Values of mean nearest-neighbour distance and minimum direct gap for 10 crystals that contain aluminium are given below. They were computed with VASP using LDA. The mean atomic mass listed for each crystal follows directly from its formula.

```
crystal,structure,mean atomic mass (u),mean nearest-neighbour distance (Å),minimum direct gap (eV)
AlB3PN3,Pmm2,16.6,1.5370,1.384
Al4InBN6,P3m1,26.5,1.8178,1.395
ScAl2InN4,P3m1,33.7,1.9496,1.668
Y2ScAlO6,P-6m2,34.6,1.9926,3.058
AlGa2N3,I-4m2,34.7,1.9062,2.638
AlInO3,C2/m,38.0,1.9113,2.260
AlB3As4,P-43m,44.9,2.1434,0.843
AlBAs2,P-4m2,46.9,2.2017,0.546
SrAlGeH,P3m1,47.1,2.1098,1.346
TaAlPb2O6,P4/mmm,71.8,2.0654,1.296
```

The largest mean nearest-neighbour distance in the table is that of AlBAs2 (2.2017 Å), the smallest that of AlB3PN3 (1.5370 Å). A higher mean atomic mass mostly goes with a larger mean nearest-neighbour distance. The tendency does not hold for AlGa2N3 compared with ScAl2InN4. Although AlGa2N3 has the higher mean atomic mass (34.7 u, against 33.7 u for ScAl2InN4), its mean nearest-neighbour distance of 1.9062 Å is smaller than the 1.9496 Å of ScAl2InN4.